# Values of formation energy, mean nearest-neighbour distance and density for a set of crystals of space group Cm that contain nitrogen

Here are 18 crystals of space group Cm that contain nitrogen with their formation energy, mean nearest-neighbour distance and density, calculated with PET-MAD-S 1.6 using UPET 0.3.1. Keep in mind that the mean atomic mass comes from the formula, not from the calculations.

| crystal | formation energy (eV/atom) | mean nearest-neighbour distance (Å) | mean atomic mass (u) | density (g/cm³) |
|---|---|---|---|---|
| GaBPN | −0.200 | 1.80 | 31.38 | 4.318 |
| Ga2B3As2N3 | −0.212 | 1.73 | 36.37 | 5.512 |
| YAl2InAs4N8 | −0.225 | 1.91 | 41.84 | 5.122 |
| AlIn5P2N4 | −0.245 | 2.15 | 59.92 | 5.718 |
| GaIn2B3N6 | −0.327 | 1.72 | 34.65 | 6.022 |
| AlIn5N6 | −0.337 | 2.06 | 57.09 | 6.495 |
| AlB6Sb3N4 | −0.340 | 1.82 | 36.65 | 4.994 |
| WMoN2 | −0.447 | 2.16 | 76.95 | 12.656 |
| ScGa2In3N6 | −0.562 | 2.03 | 51.08 | 6.095 |
| ScGa2B3N6 | −0.744 | 1.67 | 25.07 | 4.650 |
| Al3InB2N6 | −0.838 | 1.66 | 25.12 | 3.578 |
| ScGa5N6 | −0.857 | 1.95 | 39.80 | 5.575 |
| Al2GaInN4 | −0.969 | 1.92 | 36.82 | 5.167 |
| ScB3N4 | −1.106 | 1.55 | 16.68 | 3.241 |
| Al3InN4 | −1.194 | 1.92 | 31.47 | 4.496 |
| GaAl3N4 | −1.403 | 1.90 | 25.84 | 4.024 |
| Sc3AlGaN5 | −1.616 | 2.11 | 30.16 | 4.819 |
| Sc4AlInN6 | −1.652 | 2.15 | 33.81 | 5.075 |

In terms of density, the range runs from 3.241 g/cm³ for ScB3N4 up to 12.656 g/cm³ for WMoN2. On the whole, the mean atomic mass rises with the density in this table. GaIn2B3N6 and YAl2InAs4N8 go the other way. The density is 6.022 g/cm³ for GaIn2B3N6 and 5.122 g/cm³ for YAl2InAs4N8, so higher for GaIn2B3N6, but the mean atomic mass of GaIn2B3N6 is lower, 34.65 u against 41.84 u. Although its atoms are heavier, YAl2InAs4N8 comes out less dense than GaIn2B3N6. Its volume per atom is 13.56 Å³, compared with 9.55 Å³ for GaIn2B3N6, and that larger volume outweighs the extra mass.